**Survey of films that contain barium: density of states near the Fermi level, surface energy and mean nearest-neighbour distance**

Calculations with PBEsol in GPAW 26.7.0 give the density of states near the Fermi level, surface energy and mean nearest-neighbour distance of the 14 films that contain barium listed below.

| crystal | crystal structure | film | DOS within 0.2 eV of the Fermi level (states/eV per atom) | surface energy (J/m²) | mean nearest-neighbour distance (Å) |
|---|---|---|---|---|---|
| Ba4Sr(100) | I4/m | 10.8 Å | 1.4 | 0.40 | 4.1404 |
| BaGe2(110) | I4_1/amd | 10.0 Å | 0.4 | 0.60 | 2.7544 |
| BaGe3(10-11) | P6_3/mmc | 11.5 Å | 0.2 | 0.49 | 2.8008 |
| BaMg2Ge2(100) | I4/mmm | 4.6 Å | 0.3 | 0.82 | 2.7311 |
| BaSi(001) | Cmcm | 6.1 Å | 1.1 | 0.68 | 2.8596 |
| BaPb(001) | Cmcm | 14.4 Å | 0.6 | 0.53 | 3.3433 |
| BaSrAlGa3(11-20) | P3m1 | 8.8 Å | 0.8 | 0.91 | 2.8103 |
| BaPtAs(001) | P2_13 | 13.4 Å | 0.4 | 0.79 | 2.6897 |
| BaLi2Ga2(100) | I4/mmm | 4.9 Å | 0.6 | 0.53 | 2.8253 |
| Ba2SiGe(010) | Amm2 | 7.5 Å | 0.9 | 0.86 | 2.9281 |
| BaAlSi(11-20) | P-6m2 | 10.7 Å | 0.6 | 0.93 | 2.7947 |
| Ba2N(11-20) | R-3m | 9.9 Å | 0.4 | 0.35 | 2.5307 |
| BaSi2(11-20) | P6/mmm | 8.2 Å | 0.4 | 0.52 | 2.7248 |
| BaAl4(100) | I4/mmm | 9.1 Å | 0.5 | 0.90 | 2.8353 |

There is a tendency for the density of states near the Fermi level to be higher in crystals whose mean nearest-neighbour distance is larger. BaGe3(10-11) and BaPtAs(001) go against the tendency. With 2.8008 Å against 2.6897 Å, the mean nearest-neighbour distance of BaGe3(10-11) is larger, while its density of states near the Fermi level, 0.2 states/eV per atom, is lower than that of BaPtAs(001), 0.4 states/eV per atom. Of all entries, Ba4Sr(100) shows the highest density of states near the Fermi level and BaGe3(10-11) the lowest density of states near the Fermi level. For BaSi(001) and BaLi2Ga2(100), the mean nearest-neighbour distances almost match at 2.8596 Å and 2.8253 Å, yet the densities of states near the Fermi level are clearly apart, 1.1 states/eV per atom against 0.6 states/eV per atom.